The table below lists the elastic constant C11, formation energy, volume per atom and Young's modulus of 7 crystals that contain bismuth. All values were calculated with SevenNet-l3i5+D3(BJ) in SevenNet.

```
crystal	structure	C11 (GPa)	formation energy (eV/atom)	volume per atom (Å³)	Young's modulus (GPa)
NaSn2BiO6	P4/mmm	267.6	-1.5302	13.3	186.09
Sr2ScBiO6	P4/mmm	272.1	-2.4433	14.4	171.92
NaBiO3	R-3c	190.8	-1.1892	13.6	103.86
BiSbS3	R3m	82.8	-0.4122	24.0	52.59
BiSbSe3	R3m	73.7	-0.3419	27.0	46.13
BiSbTe3	R3m	62.6	-0.1948	32.5	42.49
BiSbTe2Se	R3m	64.9	-0.2615	30.6	41.80
```

- Where the Young's modulus is higher, the formation energy is mostly lower.
- The tendency does not hold for NaSn2BiO6 and Sr2ScBiO6: NaSn2BiO6 has the higher Young's modulus, 186.09 GPa against 171.92 GPa, but a higher formation energy, −1.5302 eV/atom against −2.4433 eV/atom.
- A mean Young's modulus of 153.96 GPa is found for the 3 crystals that contain oxygen. The rest of the table gives a mean of 45.75 GPa.